For 10 crystals that contain zinc we collect here the mean nearest-neighbour distance, minimum optical phonon frequency and Debye temperature, obtained from calculations with Stillinger-Weber in LAMMPS 22 Jul 2025.

<table>
<tr><th>crystal</th><th>structure</th><th>mean nearest-neighbour distance (Å)</th><th>min. optical phonon at Γ (cm⁻¹)</th><th>elastic Debye temperature (K)</th></tr>
<tr><td>Zn5HgS6</td><td>Pm</td><td>2.36</td><td>60.34</td><td>282.9</td></tr>
<tr><td>Zn3CdSeS3</td><td>Cm</td><td>2.39</td><td>93.57</td><td>332.8</td></tr>
<tr><td>Zn2CdHgS4</td><td>P-42m</td><td>2.40</td><td>95.16</td><td>270.2</td></tr>
<tr><td>ZnHg2S3</td><td>I-4m2</td><td>2.45</td><td>57.13</td><td>211.4</td></tr>
<tr><td>Zn5TeSe4</td><td>R3m</td><td>2.47</td><td>39.85</td><td>280.7</td></tr>
<tr><td>ZnHg5SeS5</td><td>P2</td><td>2.48</td><td>58.67</td><td>200.0</td></tr>
<tr><td>Zn6Te5S</td><td>P31m</td><td>2.52</td><td>65.54</td><td>238.7</td></tr>
<tr><td>Zn4Te3Se</td><td>I-42m</td><td>2.54</td><td>89.29</td><td>239.4</td></tr>
<tr><td>Zn4Hg4Te5S3</td><td>P3m1</td><td>2.55</td><td>18.36</td><td>185.8</td></tr>
<tr><td>Zn2Cd2Te3Se</td><td>P3m1</td><td>2.63</td><td>41.19</td><td>213.3</td></tr>
</table>

Of the crystals in the table, Zn2Cd2Te3Se has the largest mean nearest-neighbour distance, at 2.63 Å, and Zn5HgS6 the smallest, at 2.36 Å. Crystals with a larger mean nearest-neighbour distance mostly show a lower Debye temperature, even if a few do not follow this pattern. Compare Zn4Te3Se with ZnHg2S3. Although Zn4Te3Se has the larger mean nearest-neighbour distance (2.54 Å versus 2.45 Å), its Debye temperature of 239.4 K is higher than that of ZnHg2S3, which is 211.4 K. Zn5TeSe4 and ZnHg5SeS5 have almost equal mean nearest-neighbour distance, 2.47 Å and 2.48 Å, yet their Debye temperature is quite different: 280.7 K for the first and 200.0 K for the second.